Calculated volume per atom, density and effective electron mass of 9 crystals that contain aluminium. Method LDA, program CP2K 2026.2.

| crystal | structure | volume per atom (Å³) | density (g/cm³) | electron mass (mₑ) |
|---|---|---|---|---|
| AlBN2 | Pca2_1 | 7.65 | 3.571 | 0.65 |
| ScAl2GaO6 | P-3m1 | 9.69 | 4.534 | 0.46 |
| YAl2GaN4 | P-42m | 12.10 | 4.607 | 0.25 |
| Al2Ga4As3P3 | P-4m2 | 20.99 | 4.288 | 0.32 |
| Al3As2P | P3m1 | 21.52 | 3.366 | 0.34 |
| Al2Ga4SbAs2P3 | Cm | 21.84 | 4.420 | 0.21 |
| Zn3Al3SbAs2Se3 | Cm | 23.02 | 4.722 | 0.11 |
| Al4SbAs2P | R3m | 23.15 | 3.681 | 0.34 |
| Al2CuAgTe4 | I-42m | 27.87 | 5.479 | 0.10 |

Crystals with a higher density mostly have a smaller effective electron mass. ScAl2GaO6 and Al2Ga4As3P3 go against this. ScAl2GaO6 has the higher density (4.534 g/cm³ against 4.288 g/cm³) but a larger effective electron mass (0.46 mₑ against 0.32 mₑ). Effective electron mass is largest for AlBN2 (0.65 mₑ) and smallest for Al2CuAgTe4 (0.10 mₑ).